The table below lists the mean nearest-neighbour distance, maximum zone-centre phonon frequency without LO shift, density and formation energy of 19 crystals that contain antimony, all calculated with PBE in VASP 6.6.1.

| crystal | mean nearest-neighbour distance (Å) | max. phonon at Γ, no LO shift (cm⁻¹) | density (g/cm³) | formation energy (eV/atom) |
|---|---|---|---|---|
| Ca2SbPO6 (Fm-3m) | 1.991 | 766.00 | 4.49 | -2.044 |
| Ga3B2SbAs4 (R3m) | 2.290 | 629.67 | 5.20 | 0.084 |
| AlSb2As3 (I-4m2) | 2.641 | 324.00 | 4.67 | 0.077 |
| Al2Ga3Sb5 (R3m) | 2.693 | 314.37 | 4.81 | -0.161 |
| In5Sb4As (I-4m2) | 2.825 | 185.87 | 5.37 | -0.130 |
| Ga4Sb2AsP (P-42m) | 2.512 | 292.02 | 5.02 | -0.221 |
| Ni3Sb (Fm-3m) | 2.569 | 219.53 | 9.47 | -0.111 |
| Li2NbSbO6 (Amm2) | 1.915 | 849.17 | 3.68 | -1.948 |
| NiAuSb2 (P-3m1) | 2.686 | 186.05 | 9.92 | -0.170 |
| Ga2InSb3 (P6_3mc) | 2.727 | 198.82 | 5.32 | -0.116 |
| Cs3Sb2I9 (P-3m1) | 3.268 | 157.66 | 4.28 | -1.039 |
| Ga5Sb4As (Imm2) | 2.614 | 234.06 | 5.27 | -0.188 |
| Al4Sb2AsP (R3m) | 2.516 | 407.75 | 3.64 | -0.298 |
| GaInSb2 (Pmc2_1) | 2.737 | 199.85 | 5.36 | -0.120 |
| Tl3SbTe3 (R3m) | 3.068 | 153.25 | 7.01 | -0.223 |
| Al2In2SbAs2P (C2) | 2.505 | 393.76 | 4.50 | -0.306 |
| Al2Ga2InSb5 (R3m) | 2.708 | 310.26 | 4.86 | -0.140 |
| ZnCdSn2Sb4 (I-4) | 2.755 | 174.38 | 5.44 | -0.049 |
| AlSb2As3 (P3m1) | 2.603 | 385.13 | 4.25 | -0.017 |

The maximum zone-centre phonon frequency without LO shift and the mean nearest-neighbour distance broadly move in opposite directions: a higher maximum zone-centre phonon frequency without LO shift usually comes with a smaller mean nearest-neighbour distance. Al2Ga3Sb5 and Ni3Sb run against this tendency. Although the maximum zone-centre phonon frequency without LO shift of Al2Ga3Sb5 is higher, 314.37 cm⁻¹ as against 219.53 cm⁻¹, its mean nearest-neighbour distance (2.693 Å) is larger than that of Ni3Sb (2.569 Å). Of all the crystals listed, Li2NbSbO6 has the highest maximum zone-centre phonon frequency without LO shift (849.17 cm⁻¹) and Tl3SbTe3 the lowest (153.25 cm⁻¹).